Computed density, band gap and mean nearest-neighbour distance for crystals that contain oxygen

For this table we took 8 crystals that contain oxygen and ran WC calculations in SIESTA to get their density, band gap and mean nearest-neighbour distance. The mean atomic mass in the table was not a calculated result. It followed directly from the formula.

<table>
<tr><th>crystal</th><th>structure</th><th>density (g/cm³)</th><th>band gap (eV)</th><th>mean nearest-neighbour distance (Å)</th><th>mean atomic mass (u)</th></tr>
<tr><td>HgGeO3</td><td>R32</td><td>9.00</td><td>0.000</td><td>2.01</td><td>64.2</td></tr>
<tr><td>InCu3O2</td><td>R-3m</td><td>6.05</td><td>0.000</td><td>1.94</td><td>56.2</td></tr>
<tr><td>MgMn4O8</td><td>R-3m</td><td>4.57</td><td>0.000</td><td>1.93</td><td>28.6</td></tr>
<tr><td>Zr2TiNbO8</td><td>I-4</td><td>5.76</td><td>0.000</td><td>1.95</td><td>37.6</td></tr>
<tr><td>MgHgSi2S5O</td><td>P1</td><td>4.34</td><td>0.734</td><td>2.18</td><td>45.7</td></tr>
<tr><td>ZnCdSn2O6</td><td>R3</td><td>6.91</td><td>0.982</td><td>2.08</td><td>51.1</td></tr>
<tr><td>SrCaZr2O6</td><td>Cmmm</td><td>5.02</td><td>3.171</td><td>2.17</td><td>40.6</td></tr>
<tr><td>Sr2ZrHfO6</td><td>P4/mmm</td><td>6.41</td><td>3.339</td><td>2.23</td><td>54.1</td></tr>
</table>

When we lined up density against mean atomic mass, the crystals with a higher density mostly had a higher mean atomic mass too, though not in every case. An exception we marked was Zr2TiNbO8. Its density of 5.76 g/cm³ was higher than the 4.34 g/cm³ of MgHgSi2S5O, but its mean atomic mass of 37.6 u came out lower than the 45.7 u of MgHgSi2S5O. Even with heavier atoms, MgHgSi2S5O ended up less dense than Zr2TiNbO8, since its volume per atom was 17.493 Å³ and that of Zr2TiNbO8 was only 10.848 Å³.